The following table covers 15 point defects in crystals that contain indium. Their distance to the site's neighbours and change in volume per atom are not measured values but results of PBEsol calculations that I carried out with Quantum ESPRESSO 7.5.

```
crystal      crystal structure                                          defect  mean distance to neighbours (Å)  change in volume (%)
GaInSb2                   P3m1                                          25% Se                           2.6461                 -1.94
Zn3In2O6                   R3m                                        16.7% Al                           1.9056                 -1.48
In                         hcp                                        6.25% Cd                           3.2706                 -1.20
GaIn2N3                   P3m1                      Hg-doped, cell of 24 atoms                           2.2386                  0.46
AlIn3N4                    R3m                       O-doped, cell of 32 atoms                           2.1854                  0.65
Al2GaInP4                 P3m1                                        6.25% Si                           2.4234                  0.70
GaIn3O6                     R3                      Sn-doped, cell of 40 atoms                           2.1213                  0.90
Al5In3Sb8                   Pm                      Te-doped, cell of 32 atoms                           2.8039                  1.13
AlGa2InO6                   R3                      Pb-doped, cell of 40 atoms                           2.3136                  1.24
AlInCdO4                  Imma                      Sb-doped, cell of 28 atoms                           2.1672                  1.31
Zr2InC                P6_3/mmc  25% Mg, −3% biaxial strain in the (0001) plane                           3.2654                  1.32
Ga3InN4                   P3m1                                        16.7% Ge                           1.9616                  1.60
Al2Ga3InSb6               P3m1                      Pb-doped, cell of 36 atoms                           2.9178                  2.07
InAlN2                    P3m1   25% O, +1% biaxial strain in the (0001) plane                           2.1375                  2.76
In2AsP                   P-4m2                                        12.5% Pb                           2.7123                  2.88
```

Among these crystals, the change in volume per atom reaches its maximum of 2.88 % for In2AsP with 12.5% Pb and its minimum of -1.94 % for GaInSb2 with 25% Se. In this table, the change in volume per atom and the distance to the site's neighbours show no clear relation to each other.